The minimum optical phonon frequency, maximum zone-centre phonon frequency without LO shift and density given below for 15 crystals of space group P-3m1 come from calculations with PET-OMat-S in UPET. The column of mean atomic masses is derived from the formulas, not from the calculations.

| crystal | min. optical phonon at Γ (cm⁻¹) | mean atomic mass (u) | max. phonon at Γ, no LO shift (cm⁻¹) | density (g/cm³) |
|---|---|---|---|---|
| Mn3ZnTe4 | 41.08 | 92.57 | 152 | 6.54 |
| In3Co2Ni | 101.94 | 86.84 | 186 | 9.35 |
| HfMo2N3 | 107.48 | 68.74 | 583 | 10.69 |
| BaMoP2O8 | −47.63 | 35.27 | 1134 | 3.85 |
| Al3NiRh2 | 150.24 | 57.58 | 322 | 7.28 |
| Mg2HgSe3 | −53.19 | 81.02 | 282 | 6.02 |
| YGaN2 | −253.22 | 46.66 | 609 | 6.31 |
| CoIr2Si6 | 67.50 | 67.99 | 360 | 7.67 |
| Sn3Te2Se | −34.54 | 115.05 | 138 | 6.15 |
| TiAl2Ru3 | 148.17 | 67.51 | 317 | 8.04 |
| CaMn2Sb2 | 47.87 | 78.69 | 181 | 4.89 |
| Al3Ag2 | 58.83 | 59.34 | 271 | 5.39 |
| Ba2SrSi6 | 62.38 | 58.98 | 404 | 3.91 |
| NiCuTe2 | 86.46 | 94.36 | 170 | 8.00 |
| Ta2NbN3 | 68.68 | 82.80 | 538 | 12.52 |

There is a general tendency for the maximum zone-centre phonon frequency without LO shift to be lower where the mean atomic mass is higher. Ta2NbN3 and Al3Ag2 run against this tendency. Although the mean atomic mass of Ta2NbN3 is higher, 82.80 u as against 59.34 u, its maximum zone-centre phonon frequency without LO shift (538 cm⁻¹) is higher than that of Al3Ag2 (271 cm⁻¹). The maximum zone-centre phonon frequency without LO shift is highest for BaMoP2O8 (1134 cm⁻¹) and lowest for Sn3Te2Se (138 cm⁻¹). For reading the phonon table, a negative frequency is the usual way of writing an imaginary one, and it tells us that the structure is not stable in the form considered here.